# Computed density, shear modulus and formation energy for a set of crystals of space group Cmcm

A table of 15 crystals of space group Cmcm is given below, with the density, shear modulus and formation energy of each. These quantities were computed with PET-OMAD-S, and UPET was used for the calculations. Whether all of these crystals can be made is not shown by calculations of this kind, and some of them exist only on paper.

```
crystal,density (g/cm³),shear modulus (GPa),formation energy (eV/atom)
NaMg2,1.560,10.6,0.08
Mg3VN3,3.348,68.5,-0.90
NaY2CuS4,3.896,32.7,-1.68
Mg2Cd,4.268,17.3,-0.09
NaAgS,4.386,14.8,-0.57
YGe,6.087,53.3,-0.98
YScInN3,6.316,104.6,-1.22
Ca2AuN,6.330,34.9,-0.84
BaPd,6.944,13.9,-0.48
Zr2HfAlN,7.921,76.9,-1.07
Pb3SeS2,7.945,24.0,-0.54
Hf3AlN,11.695,82.3,-1.04
Cu2AuSn,11.854,24.1,-0.05
Ta3As2P,12.094,104.0,-0.62
Pt6Si2Ge,15.318,57.5,-0.63
```

The highest shear modulus in the table is found for YScInN3 (104.6 GPa), and the lowest shear modulus for NaMg2 (10.6 GPa). A higher shear modulus mostly goes with a lower formation energy in this table, but not in every case. An exception to this tendency is formed by Ta3As2P and NaY2CuS4. The shear modulus of Ta3As2P is higher (104.0 GPa against 32.7 GPa), yet its formation energy (−0.62 eV/atom) is higher than that of NaY2CuS4 (−1.68 eV/atom). A mean shear modulus of 73.4 GPa is found for the 5 crystals that contain nitrogen, and one of 35.2 GPa for all the others.